For 7 crystals of space group P31m that contain nitrogen, I calculated the mean nearest-neighbour distance, lattice parameter c and effective electron mass with PBE as implemented in Quantum ESPRESSO. The results are collected in the following table. Calculations of this kind cannot tell whether every crystal listed here can be synthesised, and some are known only as computed structures.

| crystal | mean nearest-neighbour distance (Å) | c (Å) | electron mass (mₑ) |
|---|---|---|---|
| ScAl5N6 | 1.913 | 5.04 | 1.11 |
| Sc5AlN6 | 2.060 | 4.50 | 0.48 |
| Al5GaN6 | 1.908 | 5.06 | 0.29 |
| Mg2ZnSi3N6 | 1.792 | 5.31 | 0.27 |
| MgZn2Si3N6 | 1.792 | 5.30 | 0.25 |
| AlGa5N6 | 1.940 | 5.21 | 0.19 |
| Al2In3BN6 | 1.830 | 5.38 | 0.14 |

The mean nearest-neighbour distance and the lattice parameter c mostly move in opposite directions in this table: a larger mean nearest-neighbour distance usually goes with a smaller lattice parameter c. This does not hold for Al2In3BN6 and MgZn2Si3N6. Although the mean nearest-neighbour distance of Al2In3BN6 is larger (1.830 Å compared with 1.792 Å), its lattice parameter c of 5.38 Å is larger than the 5.30 Å of MgZn2Si3N6.